# Crystals that contain aluminium and their effective hole mass, minimum direct gap and effective electron mass

Below, the table shows the effective hole mass, minimum direct gap and effective electron mass of 8 crystals that contain aluminium, as we calculate them with PW91 in GPAW 26.7.0. For the geometry, we rely on a prior relaxation with PBEsol. Unlike the other columns, the mean atomic mass is not a calculated result but follows from the formula.

```
crystal      structure  hole mass (mₑ)  minimum direct gap (eV)  electron mass (mₑ)  mean atomic mass (u)
Al2SiO5           Pnnm           2.966                      5.0               0.913                    20
Al5GaN6           P31m           0.647                      3.8               0.294                    24
AlGa2N3         P6_3mc           0.588                      2.6               0.221                    35
AlInO3            R-3c           6.132                      2.2               0.286                    38
Al2AsP             R3m           0.283                      2.2               0.317                    40
Al3InSn2O8          Cm           1.044                      1.7               0.334                    40
ScAl2BiO6          R32           1.224                      2.5               0.480                    40
Al2CdTe2Se2         C2           0.326                      1.6               0.192                    83
```

Most crystals follow one pattern here: the higher the mean atomic mass, the smaller the minimum direct gap. Compared with AlInO3, ScAl2BiO6 goes against the trend. It has a higher mean atomic mass, 40 u instead of 38 u, and still its minimum direct gap of 2.5 eV is larger than the 2.2 eV of AlInO3. Of all the crystals here, Al2SiO5 shows the largest minimum direct gap, at 5.0 eV, while Al2CdTe2Se2 shows the smallest minimum direct gap, at 1.6 eV.